The table below lists band gaps for 17 crystals of space group I-42m. These are calculated values, obtained with HSE06 using VASP 6.6.1. For the structures themselves, a relaxation with PBEsol was done first, and these calculations start from it. Keep in mind that the average atomic mass is simply worked out from the formula and involves no calculation of the crystal.

```
crystal     mean atomic mass (u)  band gap (eV)
KScTi2O6                    27.6           3.50
KNa2AsO4                    28.0           5.48
NaLaTi2O6                   35.4           3.60
HfTi3O8                     37.5           4.08
KTi2BiO6                    44.0           3.56
TiCu4S4                     47.8           2.42
Al4SbAs3                    56.8           1.80
CdCu2SnS4                   60.8           1.05
ZnAg2SnS4                   66.0           1.30
Ga4SbAs3                    78.2           1.07
Al4Bi2SbP                   84.8           1.14
CdAg2SnSe4                  95.3           0.67
Ca2GaAgTe4                  96.0           2.10
CdCu2SiTe4                  97.2           1.24
In4SbAs3                   100.7           0.34
GaCu2AgTe4                 101.9           0.00
ZnCu2PbTe4                 113.8           0.00
```

The band gap decreases step by step along Al4SbAs3 1.80 eV, Ga4SbAs3 1.07 eV, In4SbAs3 0.34 eV, where one element goes down the group. If you compare band gaps and mean atomic masses, the crystals with the larger band gaps mostly have the lower mean atomic masses. An example that does not fit is Ca2GaAgTe4 against CdCu2SnS4: 2.10 eV against 1.05 eV in band gap, but 96.0 u against 60.8 u in mean atomic mass, so the mean atomic mass of Ca2GaAgTe4 is higher. Likewise, HfTi3O8 has a larger band gap than KScTi2O6 (4.08 eV and 3.50 eV), while the mean atomic mass of HfTi3O8, 37.5 u, is higher than the 27.6 u found for KScTi2O6. The mean band gap is 4.04 eV for the 5 crystals that contain oxygen and 1.09 eV for all the others.